Formation energy, density and volume per atom of crystals of four elements

For 9 crystals of four elements, the formation energy, density and volume per atom given below were calculated with SevenNet-l3i5, using SevenNet 0.13.0. Values of the mean atomic mass were not calculated but follow from the composition stated in the formula.

```json
[
  {"crystal": "Pb4TeSe2S", "structure": "P2_1/m", "mean atomic mass (u)": 143.30, "formation energy (eV/atom)": -0.52, "density (g/cm³)": 7.78, "volume per atom (Å³)": 30.59},
  {"crystal": "Al3BSb3As", "structure": "R3m", "mean atomic mass (u)": 66.49, "formation energy (eV/atom)": -0.01, "density (g/cm³)": 4.30, "volume per atom (Å³)": 25.67},
  {"crystal": "Zn3HgTeS3", "structure": "Cm", "mean atomic mass (u)": 77.56, "formation energy (eV/atom)": -0.50, "density (g/cm³)": 5.36, "volume per atom (Å³)": 24.02},
  {"crystal": "Al5GaAs5P", "structure": "P3m1", "mean atomic mass (u)": 50.85, "formation energy (eV/atom)": -0.25, "density (g/cm³)": 4.59, "volume per atom (Å³)": 18.38},
  {"crystal": "CaRuTeO2", "structure": "P4/mmm", "mean atomic mass (u)": 60.15, "formation energy (eV/atom)": -0.85, "density (g/cm³)": 5.47, "volume per atom (Å³)": 18.26},
  {"crystal": "YNbPb2O6", "structure": "Fm-3m", "mean atomic mass (u)": 69.22, "formation energy (eV/atom)": -2.18, "density (g/cm³)": 7.57, "volume per atom (Å³)": 15.19},
  {"crystal": "Hf2SnPb3O9", "structure": "P4/mmm", "mean atomic mass (u)": 82.75, "formation energy (eV/atom)": -2.16, "density (g/cm³)": 9.65, "volume per atom (Å³)": 14.24},
  {"crystal": "Y6GaInN8", "structure": "C2/m", "mean atomic mass (u)": 51.88, "formation energy (eV/atom)": -1.24, "density (g/cm³)": 6.16, "volume per atom (Å³)": 13.98},
  {"crystal": "Sc2AlGa3N6", "structure": "P2/m", "mean atomic mass (u)": 34.18, "formation energy (eV/atom)": -0.83, "density (g/cm³)": 5.54, "volume per atom (Å³)": 10.24}
]
```

A higher density tends to accompany a lower formation energy, though not in every case. Although Pb4TeSe2S has a higher density than CaRuTeO2 (7.78 g/cm³ and 5.47 g/cm³), its formation energy of -0.52 eV/atom is higher than the -0.85 eV/atom of CaRuTeO2. The highest and lowest values of the formation energy are those of Al3BSb3As (-0.01 eV/atom) and YNbPb2O6 (-2.18 eV/atom).